PET-OMat-S calculations in UPET gave the maximum zone-centre phonon frequency without LO shift and volume per atom listed here for 9 crystals that contain silicon.

```
crystal,structure,"max. phonon at Γ, no LO shift (cm⁻¹)",volume per atom (Å³)
Ti4Si3Ge,Pmmm,366.5,15.04
PdPtSi,P-62m,385.8,14.76
Si5SnC4,Cm,1009.9,13.22
Co2PtSi6,P-3m1,380.0,13.92
VCoRuSi6,P3m1,388.9,14.36
NiPd3Si3Ge,Pm,373.2,14.76
TiW2MoSi8,Cmmm,417.1,13.73
MoSiN2,P3m1,947.8,10.56
Ti3TaSi4Ge4,C2,387.2,15.26
```

Crystals with a larger volume per atom mostly have a lower maximum zone-centre phonon frequency without LO shift. Ti3TaSi4Ge4 goes against this: its volume per atom is larger than that of NiPd3Si3Ge (15.26 Å³ against 14.76 Å³), yet its maximum zone-centre phonon frequency without LO shift is higher (387.2 cm⁻¹ against 373.2 cm⁻¹). The highest maximum zone-centre phonon frequency without LO shift belongs to Si5SnC4 (1009.9 cm⁻¹), the lowest to Ti4Si3Ge (366.5 cm⁻¹). Whether every crystal here can be made is not shown by such calculations, and some exist only on paper.